### Sheets that contain selenium: layer spacing and interlayer binding energy

The table below lists the layer spacing and interlayer binding energy of 9 sheets that contain selenium. All values were calculated with r2SCAN+rVV10 in VASP.

| crystal | form | layer spacing (Å) | binding energy of the two layers (J/m²) |
|---|---|---|---|
| PtSe2 | turned 180°, Se over a deeper Se | 5.601 | 0.3202 |
| PtSeS | turned 180°, Se over S | 6.368 | 0.1709 |
| TaSe2 | turned 180°, Se over a hollow | 6.429 | 0.3432 |
| ZrSeS | turned 180°, S over Se | 6.651 | 0.1693 |
| HfTeSe | turned 180°, Se over Te | 7.195 | 0.1701 |
| InSe | parallel, Se over Se | 9.235 | 0.1324 |
| BiSbTe2Se | parallel, Te over Se | 10.249 | 0.2953 |
| GeSb2Se4 | parallel, Se over a deeper Se | 13.302 | 0.3118 |
| Ge2BiSbSe5 | turned 180°, Se over Sb | 16.341 | 0.2955 |

In this table, the layer spacing and the interlayer binding energy do not seem to be related in any clear way. Looking only at the layer spacing, we could hardly tell PtSeS (6.368 Å) from TaSe2 (6.429 Å). Their interlayer binding energy, however, is clearly different, with 0.1709 J/m² for PtSeS and 0.3432 J/m² for TaSe2. Among these crystals, the interlayer binding energy is highest for TaSe2, where it reaches 0.3432 J/m². It is lowest for InSe, at 0.1324 J/m².